## Crystals of space group Cm compared by band gap, formation energy and effective hole mass

This memo covers 10 crystals of space group Cm. Their band gap, formation energy and effective hole mass come from vdW-DF-cx calculations run in SIESTA and are given in the table that follows.

| crystal | band gap (eV) | formation energy (eV/atom) | hole mass (mₑ) |
|---|---|---|---|
| AlGa2As2P | 1.17 | -0.40 | 0.18 |
| Cs2Y2Hg2Se3S3 | 1.74 | -1.52 | 0.50 |
| AlGa2SbAs2 | 0.42 | -0.28 | 0.08 |
| Mg2Zn3CdO6 | 1.20 | -1.88 | 0.73 |
| Sc4AlInN6 | 0.75 | -1.80 | 0.44 |
| In4TeSeS2 | 0.46 | -0.51 | 0.18 |
| Al8Sb3As5 | 0.82 | -0.34 | 0.22 |
| Mg2ZnCdSe4 | 1.50 | -0.94 | 0.34 |
| Sc2Al3InN6 | 1.59 | -1.45 | 0.73 |
| Mg2ZnCdS4 | 2.15 | -1.15 | 0.48 |

Splitting the table by whether the crystals contain arsenic gives a mean effective hole mass of 0.16 mₑ for those 3 crystals and 0.49 mₑ for the rest. In most rows, a larger effective hole mass is paired with a lower formation energy. Treat this as a tendency, not a rule. When Sc2Al3InN6 and Sc4AlInN6 are compared, the tendency is reversed: Sc2Al3InN6 has the larger effective hole mass, 0.73 mₑ against 0.44 mₑ, yet its formation energy is higher, -1.45 eV/atom against -1.80 eV/atom.